Crystals of space group Cmmm: density, formation energy and volume per atom

Listed here are 6 crystals of space group Cmmm together with their density, formation energy and volume per atom, each obtained from a PBEsol calculation in the unnamed plane-wave code.

| crystal | density (g/cm³) | formation energy (eV/atom) | volume per atom (Å³) |
|---|---|---|---|
| Ba2CaNb3O9 | 6.2 | -2.913 | 13.2 |
| Zr3TiN4 | 7.0 | -1.887 | 11.2 |
| ZrHfTi2N4 | 8.3 | -1.858 | 10.6 |
| ThGe2 | 9.2 | -0.669 | 22.7 |
| ZrAlInNi2 | 7.4 | -0.377 | 15.7 |
| SrLa | 4.5 | 0.188 | 41.3 |

No crystal here exceeds SrLa in formation energy, and none falls below Ba2CaNb3O9, whose value of -2.913 eV/atom compares with 0.188 eV/atom for SrLa. On the whole, the volume per atom follows the formation energy. Where the formation energy is higher, the volume per atom is usually larger too. Not every pair follows it, however. For ZrHfTi2N4 the formation energy is -1.858 eV/atom and for Ba2CaNb3O9 it is -2.913 eV/atom, so ZrHfTi2N4 has the higher formation energy, but its volume per atom of 10.6 Å³ is smaller than the 13.2 Å³ found for Ba2CaNb3O9.